The following 14 crystals that contain carbon were calculated with PET-OMAD-S in UPET 0.3.1, and the table reports their formation energy, volume per atom and density. The mean atomic mass is not a calculated result but follows directly from the chemical formula.

```json
[
  {"crystal": "Ta4BC", "structure": "P4/mcc", "formation energy (eV/atom)": -0.3956, "volume per atom (Å³)": 13.0, "mean atomic mass (u)": 124.4, "density (g/cm³)": 15.858},
  {"crystal": "TaMoCN", "structure": "P4/mmm", "formation energy (eV/atom)": -0.4899, "volume per atom (Å³)": 10.4, "mean atomic mass (u)": 75.7, "density (g/cm³)": 12.072},
  {"crystal": "TiTa4NbC6", "structure": "Cm", "formation energy (eV/atom)": -0.7528, "volume per atom (Å³)": 10.8, "mean atomic mass (u)": 78.1, "density (g/cm³)": 12.007},
  {"crystal": "NbW3CN3", "structure": "Cm", "formation energy (eV/atom)": -0.1714, "volume per atom (Å³)": 12.2, "mean atomic mass (u)": 87.3, "density (g/cm³)": 11.883},
  {"crystal": "LuAlHgC2", "structure": "P-4m2", "formation energy (eV/atom)": 0.6236, "volume per atom (Å³)": 16.0, "mean atomic mass (u)": 85.3, "density (g/cm³)": 8.862},
  {"crystal": "HfSiC2", "structure": "Pm", "formation energy (eV/atom)": -0.1515, "volume per atom (Å³)": 12.1, "mean atomic mass (u)": 57.6, "density (g/cm³)": 7.884},
  {"crystal": "LuAlSnC2", "structure": "P-4m2", "formation energy (eV/atom)": 0.7667, "volume per atom (Å³)": 17.0, "mean atomic mass (u)": 68.9, "density (g/cm³)": 6.733},
  {"crystal": "Si3Pb3C2", "structure": "P3m1", "formation energy (eV/atom)": 1.5278, "volume per atom (Å³)": 23.0, "mean atomic mass (u)": 91.2, "density (g/cm³)": 6.582},
  {"crystal": "Zr3C2", "structure": "R-3c", "formation energy (eV/atom)": -0.7128, "volume per atom (Å³)": 15.1, "mean atomic mass (u)": 59.5, "density (g/cm³)": 6.561},
  {"crystal": "Zr2HfSiC4", "structure": "P3m1", "formation energy (eV/atom)": -0.1159, "volume per atom (Å³)": 14.5, "mean atomic mass (u)": 54.6, "density (g/cm³)": 6.248},
  {"crystal": "Zr3AlC2", "structure": "P6_3/mmc", "formation energy (eV/atom)": -0.8095, "volume per atom (Å³)": 15.6, "mean atomic mass (u)": 54.1, "density (g/cm³)": 5.753},
  {"crystal": "GeSn2C5", "structure": "Pmm2", "formation energy (eV/atom)": 0.7214, "volume per atom (Å³)": 14.6, "mean atomic mass (u)": 46.3, "density (g/cm³)": 5.255},
  {"crystal": "Si2C", "structure": "C2/m", "formation energy (eV/atom)": 0.1880, "volume per atom (Å³)": 13.1, "mean atomic mass (u)": 22.7, "density (g/cm³)": 2.878},
  {"crystal": "MgCN2", "structure": "I-42d", "formation energy (eV/atom)": -0.5955, "volume per atom (Å³)": 13.8, "mean atomic mass (u)": 16.1, "density (g/cm³)": 1.933}
]
```

Taken as a whole, the entries with a higher density also show a higher mean atomic mass in most cases. TaMoCN and Si3Pb3C2 run counter to this tendency. TaMoCN has the higher density of the two, 12.072 g/cm³ against 6.582 g/cm³, but a lower mean atomic mass, 75.7 u against 91.2 u.

That Si3Pb3C2 is less dense than TaMoCN while having heavier atoms is explained by the room those atoms take up. The volume per atom is 23.0 Å³ for Si3Pb3C2 and 10.4 Å³ for TaMoCN, and density is the ratio of mean atomic mass to volume per atom. The densities range from 1.933 g/cm³ for MgCN2 to 15.858 g/cm³ for Ta4BC. Of the crystals in the table, 3 contain tantalum. Their mean density is 13.312 g/cm³, while that of the rest is 6.416 g/cm³.